# Point defects in crystals that contain titanium: gap between filled and empty levels and change in volume per atom

The following table contains the gap between filled and empty levels and change in volume per atom of 6 point defects in crystals that contain titanium. All values are calculated, using HISS in the unnamed code.

```
crystal	crystal structure	defect	gap between filled and empty levels (eV)	change in volume (%)
TiFe4Si3	P4/mmm	Sn-doped, cell of 32 atoms	1.6	2.763
CaTiGeO5	C2/c	P-doped, cell of 32 atoms	2.5	4.353
SrTiO3	I4/mcm	S-doped, cell of 40 atoms	3.5	3.402
Sr2TiO4	I4/mmm	2.78% Se	3.6	2.451
TiO2	I4_1/amd	10% Pd	4.2	0.199
TiZnO3	R-3	12.5% Cd	5.6	1.812
```

Crystals with a larger change in volume per atom tend to have a smaller gap between filled and empty levels. Comparing P-doped CaTiGeO5 with Sn-doped TiFe4Si3 gives a counterexample. The change in volume per atom is larger for P-doped CaTiGeO5 (4.353 % against 2.763 %), while the gap between filled and empty levels is larger (2.5 eV against 1.6 eV). The gap between filled and empty levels ranges from 1.6 eV for Sn-doped TiFe4Si3 to 5.6 eV for TiZnO3 with 12.5% Cd.